**Crystals of three elements, minimum optical phonon frequency, shear modulus and bulk modulus**

The table gives minimum optical phonon frequency, shear modulus and bulk modulus for 13 crystals of three elements, calculated with PBE in Quantum ESPRESSO 7.5.

| crystal | min. optical phonon at Γ (cm⁻¹) | shear modulus (GPa) | bulk modulus (GPa) |
|---|---|---|---|
| LiPbI3 (cubic perovskite) | −149.04 | 5.07 | 15.02 |
| ScAgF4 (R-3m) | 73.11 | 17.62 | 71.37 |
| LiYF4 (R-3m) | −204.86 | 21.39 | 50.22 |
| SiSb2O7 (P6_3/m) | 43.17 | 21.59 | 48.44 |
| GeSnS2 (P4/mmm) | −168.46 | 36.64 | 57.73 |
| KMgF3 (cubic perovskite) | 139.81 | 43.13 | 66.65 |
| Al3P2N (I-4m2) | 128.72 | 56.32 | 104.05 |
| SiCO4 (F-43m) | −212.88 | 69.52 | 178.79 |
| InAlN2 (P-4m2) | 199.95 | 78.63 | 153.99 |
| MgSiN2 (P3m1) | 209.32 | 81.67 | 148.40 |
| TiSi3C4 (P3m1) | 112.24 | 97.99 | 192.18 |
| YSc2N3 (P-3m1) | 143.59 | 135.14 | 182.50 |
| B4P3N (P-43m) | 333.74 | 182.25 | 185.54 |

B4P3N has the highest minimum optical phonon frequency in the table, 333.74 cm⁻¹. The lowest belongs to SiCO4, with −212.88 cm⁻¹. Broadly, shear modulus rises with minimum optical phonon frequency. ScAgF4 and SiCO4 go against this tendency. The minimum optical phonon frequency of ScAgF4 is 73.11 cm⁻¹ and that of SiCO4 is −212.88 cm⁻¹, but the shear modulus of ScAgF4, 17.62 GPa, is lower than that of SiCO4, 69.52 GPa. Mean minimum optical phonon frequency: 203.06 cm⁻¹ for the 5 crystals that contain nitrogen, −45.86 cm⁻¹ for the others.

The table lists some phonon frequencies as negative. These are imaginary frequencies and show that this form of the structure is not stable.